The following table gives Fermi velocity and maximum atomic spin moment for 6 crystals of space group P-3m1. These are calculated values, obtained with VASP at the rVV10 level.

```
crystal  mean Fermi velocity (×10⁵ m/s)  max. spin moment of an atom (μB)
FePd2                               4.1                             3.017
VSe2                                2.8                             0.833
FeCo2                               3.0                             2.416
CrSe2                               3.7                             2.556
CrTe2                               5.1                             2.731
FePt2                               4.7                             2.997
```

A higher Fermi velocity tends to go with a larger maximum atomic spin moment, although not in every case. This does not hold for every pair. CrTe2 has the higher Fermi velocity (5.1 ×10⁵ m/s against 4.1 ×10⁵ m/s for FePd2), yet its maximum atomic spin moment is smaller: 2.731 μB against 3.017 μB.